## Calculated outward shift of the neighbours, maximum shift of a host atom and defect formation energy of point defects in crystals that contain cerium

The following table contains calculated values of the outward shift of the neighbours, maximum shift of a host atom and defect formation energy for 9 point defects in crystals that contain cerium. The calculations were performed in UPET 0.3.1 with PET-OMat-S.

| crystal | crystal structure | defect | mean outward shift of neighbours (Å) | max. shift of a host atom (Å) | defect formation energy (eV) |
|---|---|---|---|---|---|
| CeFeSi | P4/nmm | Ce-on-Fe antisite, cell of 24 atoms | 0.4 | 0.37 | 3.23 |
| CeY2H9 | P-3m1 | Y vacancy, cell of 35 atoms | 0.2 | 0.27 | 3.36 |
| CeCoSi | P4/nmm | Ce-on-Co antisite, cell of 24 atoms | 0.4 | 0.38 | 2.94 |
| CeAl2 | cubic Laves | Ce-on-Al antisite, cell of 24 atoms | 0.1 | 0.13 | 3.32 |
| CeIr2Si2 | P4/nmm | Si vacancy (4-fold site), cell of 29 atoms | -0.2 | 0.17 | 2.01 |
| CeMn2Ge2 | I4/mmm | Ce-on-Mn antisite, cell of 25 atoms | 0.3 | 0.29 | 1.96 |
| CeZnAgAs2 | P3m1 | Ag-on-As antisite (4-fold site), cell of 30 atoms | 0.1 | 0.10 | 2.32 |
| CeO2 | fluorite | Ce vacancy, cell of 23 atoms | 0.1 | 0.12 | 16.46 |
| Th2CeO6 | Immm | Ce vacancy, cell of 35 atoms | 0.2 | 0.19 | 16.35 |

The values of maximum shift of a host atom do not follow those of defect formation energy in any recognizable pattern here. Of the crystals in the table, the Ce vacancy in CeO2 has the highest defect formation energy, at 16.46 eV, and the Ce-on-Mn antisite in CeMn2Ge2 has the lowest, at 1.96 eV. The defects are neutral, and their energies refer to atoms exchanged with the pure elements.